Calculated values of mean nearest-neighbour distance and density for a set of crystals of space group P4/mmm that contain platinum

We ran PW91 calculations in VASP 6.6.1 for 7 crystals of space group P4/mmm that contain platinum, and the table shows the resulting mean nearest-neighbour distance and density.

\begin{tabular}{lrr}
\hline
crystal & mean nearest-neighbour distance (Å) & density (g/cm³) \\
\hline
AuPt & 2.846 & 19.335 \\
PdPt3 & 2.801 & 18.379 \\
ZnAgPt2 & 2.800 & 14.842 \\
PtIr & 2.776 & 21.157 \\
ZnPt & 2.697 & 14.710 \\
Al2Pt & 2.594 & 7.700 \\
Be2PtRu & 2.423 & 11.677 \\
\hline
\end{tabular}

Of all entries, Al2Pt has the lowest density and PtIr the highest, at 7.700 g/cm³ and 21.157 g/cm³ respectively. There is a general trend in the table for the density to be higher where the mean nearest-neighbour distance is larger. The trend does not hold for PdPt3 and PtIr. PdPt3 has a larger mean nearest-neighbour distance than PtIr (2.801 Å and 2.776 Å). Its density of 18.379 g/cm³ is still lower than the 21.157 g/cm³ of PtIr.